Calculated density of states near the Fermi level and Fermi velocity of crystals of two elements

The table lists the calculated density of states near the Fermi level and Fermi velocity of 18 crystals of two elements, obtained with TASK in VASP. Structural relaxation was carried out beforehand with r2SCAN.

| crystal | structure | DOS within 0.2 eV of the Fermi level (states/eV per atom) | mean Fermi velocity (×10⁵ m/s) |
|---|---|---|---|
| WGe2 | I4/mmm | 0.158 | 5.0 |
| MoB | Cmcm | 0.408 | 6.2 |
| AlRu | CsCl type | 0.707 | 6.2 |
| ScSe | rock salt | 0.590 | 6.8 |
| Cu2C | antifluorite | 0.453 | 7.4 |
| HgTe | rock salt | 0.569 | 7.8 |
| GaP | rock salt | 0.475 | 8.0 |
| Sn2C | antifluorite | 0.244 | 8.5 |
| GaAs | rock salt | 0.496 | 9.1 |
| Pt2Sn | I4/mmm | 0.314 | 11.6 |
| HfN | rock salt | 0.283 | 11.6 |
| Pt2Ge | I4/mmm | 0.236 | 11.7 |
| GaP | WC type | 0.322 | 12.1 |
| SiGe | NiAs type | 0.312 | 12.1 |
| GaSb | rock salt | 0.496 | 12.2 |
| Pt2Si | I4/mmm | 0.218 | 12.2 |
| GaBi | rock salt | 0.523 | 13.0 |
| AuSn | NiAs type | 0.291 | 13.1 |

AlRu has the highest density of states near the Fermi level in the table (0.707 states/eV per atom), and WGe2 has the lowest density of states near the Fermi level (0.158 states/eV per atom). The Fermi velocity and the density of states near the Fermi level show no clear relation in this table.